Crystals that contain platinum and their calculated Debye temperature and Young's modulus

The following table summarizes the Debye temperature and Young's modulus of 10 crystals that contain platinum, as calculated with LAMMPS at the EAM level.

```json
[
  {"crystal": "Co3Ni2Pt3 (Pmm2)", "elastic Debye temperature (K)": 285.2, "Young's modulus (GPa)": 157},
  {"crystal": "CoPt (NiAs type)", "elastic Debye temperature (K)": 287.7, "Young's modulus (GPa)": 181},
  {"crystal": "CoPd2Pt (Cm)", "elastic Debye temperature (K)": 309.9, "Young's modulus (GPa)": 189},
  {"crystal": "AlPtMo6 (Pm-3)", "elastic Debye temperature (K)": 418.4, "Young's modulus (GPa)": 270},
  {"crystal": "Fe2CoNi4Pt (Pmmm)", "elastic Debye temperature (K)": 347.3, "Young's modulus (GPa)": 161},
  {"crystal": "AgAuPt2 (Pmm2)", "elastic Debye temperature (K)": 218.1, "Young's modulus (GPa)": 134},
  {"crystal": "CoCu3Pt3 (Imm2)", "elastic Debye temperature (K)": 248.4, "Young's modulus (GPa)": 127},
  {"crystal": "FePd3Pt4 (P-4m2)", "elastic Debye temperature (K)": 282.7, "Young's modulus (GPa)": 192},
  {"crystal": "NiCu5AgPt (Pmm2)", "elastic Debye temperature (K)": 262.6, "Young's modulus (GPa)": 101},
  {"crystal": "CoNiPt2 (R-3m)", "elastic Debye temperature (K)": 279.7, "Young's modulus (GPa)": 172}
]
```

Crystals with a higher Debye temperature tend to have a higher Young's modulus as well. Contrary to this tendency, Fe2CoNi4Pt has a higher Debye temperature than FePd3Pt4 (347.3 K against 282.7 K), while its Young's modulus is lower (161 GPa against 192 GPa). Likewise, Co3Ni2Pt3 has a higher Debye temperature than CoNiPt2 (285.2 K and 279.7 K, respectively), yet the Young's modulus of Co3Ni2Pt3 is lower (157 GPa compared with 172 GPa).